The values of Debye temperature, volume per atom and shear modulus below were calculated, not measured. They cover 10 crystals of space group Pmn2_1 and were obtained with PBEsol in VASP.

```
crystal     elastic Debye temperature (K)  volume per atom (Å³)  shear modulus (GPa)
K2Na2PCl                           220.76                28.161                 7.66
FeSbI                              331.50                21.169                61.86
Pb2SeS                             212.73                27.113                29.95
ZnNiAs2Te2                         199.74                24.438                17.97
Ga2AsCl                            180.77                26.002                10.26
InBAsP                             408.54                18.666                55.41
Ag3PSe4                            168.19                23.299                12.20
FeNiSi2                            651.69                11.490               122.01
AlCuS2                             378.75                18.193                31.41
In2SbAs                            212.01                31.340                22.84
```

As a tendency, a larger volume per atom goes with a lower shear modulus. Pb2SeS and Ag3PSe4 go against the tendency. The volume per atom is larger for Pb2SeS, at 27.113 Å³ against 23.299 Å³. Its shear modulus is still higher, at 29.95 GPa against 12.20 GPa. The largest volume per atom belongs to In2SbAs. The smallest belongs to FeNiSi2.